The table below lists the maximum atomic spin moment and density of states near the Fermi level of 18 point defects in crystals that contain manganese, all calculated with PBEsol in Quantum ESPRESSO 7.5.

| crystal | crystal structure | defect | max. spin moment of an atom (μB) | DOS within 0.4 eV of the Fermi level (states/eV per atom) |
|---|---|---|---|---|
| TaNbMn4 | F-43m | Mn-on-Nb antisite, cell of 24 atoms | 2.61 | 1.40 |
| MnNi6Pd | P4/mmm | 8.33% Zn | 3.03 | 1.34 |
| MnCoNi6 | P4/mmm | Co vacancy, cell of 31 atoms | 3.12 | 1.17 |
| MnTe | NiAs type | Te vacancy, cell of 31 atoms | 3.76 | 0.90 |
| MnFePt6 | P4/mmm | 4.17% Ag | 3.76 | 0.83 |
| SrMn2As2 | P-3m1 | Ge-doped, cell of 30 atoms | 2.52 | 0.81 |
| MnNi | CsCl type | 6.25% Pt | 3.35 | 0.76 |
| TaMnSi | P-62m | Ge-doped, cell of 27 atoms | 0.73 | 0.71 |
| Mn3Te2Se | P-3m1 | Te-on-Se antisite, cell of 24 atoms | 3.90 | 0.71 |
| Mn3CuAs2 | P4mm | 25% P | 2.96 | 0.62 |
| MnZn | CsCl type | Zn-on-Mn antisite, cell of 32 atoms | 3.02 | 0.60 |
| MnS | rock salt | Cr-doped, cell of 32 atoms | 3.82 | 0.58 |
| Mn2SeS | C2/m | Br-doped, +3.6% biaxial strain in the (11-20) plane, cell of 36 atoms | 3.89 | 0.57 |
| MnS2 | Fd-3m | 12.5% Cr | 2.66 | 0.44 |
| MnB2 | P6/mmm | N interstitial, cell of 25 atoms | 1.92 | 0.44 |
| Li2MnFeO4 | Pmm2 | 12.5% Mg | 3.37 | 0.37 |
| MnNiSb | half-Heusler | 12.5% Cu | 3.63 | 0.30 |
| LiMnAs | P4/nmm | Li-on-Mn antisite, cell of 24 atoms | 3.41 | 0.23 |

Within this set, knowing the density of states near the Fermi level of a crystal said little about its maximum atomic spin moment. The maximum atomic spin moment ranged from 0.73 μB for Ge-doped TaMnSi to 3.90 μB for the Te-on-Se antisite in Mn3Te2Se, so these two crystals had the smallest and the largest maximum atomic spin moment in the set.